Below are density of states near the Fermi level and work function for 8 films that contain titanium. All values come from PBE calculations run in VASP 6.6.1.

<table>
<tr><th>crystal</th><th>crystal structure</th><th>film</th><th>DOS within 0.2 eV of the Fermi level (states/eV per atom)</th><th>work function (eV)</th></tr>
<tr><td>Ti2AlCu(110)</td><td>Pmmm</td><td>4.7 Å</td><td>1.4</td><td>4.51</td></tr>
<tr><td>Ti2Al3Cu(010)</td><td>Cm</td><td>3.8 Å</td><td>1.2</td><td>3.97</td></tr>
<tr><td>Ti4Co(10-10)</td><td>–</td><td>13 Å, Co at the surface</td><td>1.2</td><td>4.28</td></tr>
<tr><td>TiAl(110)</td><td>–</td><td>8 Å, Al at the surface</td><td>1.1</td><td>4.05</td></tr>
<tr><td>TiPtGe2(010)</td><td>Pmc2_1</td><td>12.9 Å</td><td>0.8</td><td>4.82</td></tr>
<tr><td>HfTiSi2(110)</td><td>P2_1/m</td><td>9.0 Å</td><td>0.7</td><td>3.36</td></tr>
<tr><td>HfTi4N5(001)</td><td>I4/m</td><td>6.5 Å</td><td>0.5</td><td>2.77</td></tr>
<tr><td>HfTi2CN2(110)</td><td>I4/mmm</td><td>8.9 Å</td><td>0.3</td><td>3.03</td></tr>
</table>

- Most crystals with a larger work function also have a higher density of states near the Fermi level, with some exceptions.
- Compare TiPtGe2(010) and Ti2Al3Cu(010). With 4.82 eV, the work function of TiPtGe2(010) is larger than the 3.97 eV of Ti2Al3Cu(010), yet its density of states near the Fermi level, 0.8 states/eV per atom, is lower than 1.2 states/eV per atom.
- Splitting the table by whether the crystals contain hafnium gives a mean work function of 3.05 eV for those 3 and 4.33 eV for the others.